Calculations with LDA in SIESTA gave the density, minimum direct gap and lattice parameter a shown below for 9 crystals of space group P3m1 that contain chlorine.

| crystal | density (g/cm³) | minimum direct gap (eV) | a (Å) |
|---|---|---|---|
| Cu2AuCl3 | 6.36 | 0.21 | 3.52 |
| Cu5AuCl6 | 5.39 | 0.37 | 3.63 |
| CuAgCl2 | 4.90 | 0.61 | 3.72 |
| Ag2ICl | 5.55 | 0.84 | 4.37 |
| Li3Ag3BrCl5 | 4.63 | 1.52 | 3.64 |
| Na2CuBr2Cl | 4.07 | 1.88 | 3.89 |
| Li2CuBr2Cl | 4.31 | 2.58 | 3.70 |
| Li4I3Cl | 3.44 | 4.23 | 4.42 |
| Mg2BrCl3 | 2.96 | 4.60 | 3.64 |

As a rule, the density is lower for the crystals whose minimum direct gap is larger. Ag2ICl departs from the tendency relative to Cu5AuCl6: a larger minimum direct gap (0.84 eV against 0.37 eV) with a higher density (5.55 g/cm³ against 5.39 g/cm³). Of all entries, Mg2BrCl3 has the largest minimum direct gap (4.60 eV). The smallest belongs to Cu2AuCl3 (0.21 eV).